The values in this table come from PET-OMAD-S+D3(BJ) calculations in UPET and cover the change in volume per atom and distance to the site's neighbours of 12 point defects in crystals that contain tungsten.

```
crystal      crystal structure                      defect  change in volume (%)  mean distance to neighbours (Å)
WMoSe2S2                 P-6m2   N-doped, cell of 24 atoms                  -1.6                             2.04
W3MoS8                    Imm2  Re-doped, cell of 24 atoms                  -0.6                             2.37
W4Te3Se5                    Cm   P-doped, cell of 24 atoms                  -1.0                             2.43
W4SeS7                      Cm                     14.3% P                  -0.4                             2.44
WMoSe4                   P-6m2  As-doped, cell of 24 atoms                  -0.4                             2.55
WMo2Se6                     Cm  As-doped, cell of 27 atoms                  -0.5                             2.55
WMo3S8                   P-6m2                    4.17% Br                   0.8                             2.57
W4Se5S3                   P3m1  Br-doped, cell of 36 atoms                   0.9                             2.58
W2Mo2Te5Se3                 Cm                      20% Sb                  -1.1                             2.75
W2TeSe3                   P3m1                    16.7% Sb                   1.6                             2.78
WMoTe2Se2                P-6m2  Bi-doped, cell of 24 atoms                   1.9                             2.80
WSeS                        Pm                      25% Bi                   6.4                             2.84
```

A larger distance to the site's neighbours tends to go with a larger change in volume per atom in this table. W2Mo2Te5Se3 with 20% Sb departs from this tendency: its distance to the site's neighbours is larger than that of W4SeS7 with 14.3% P (2.75 Å against 2.44 Å), yet its change in volume per atom is smaller (-1.1 % against -0.4 %).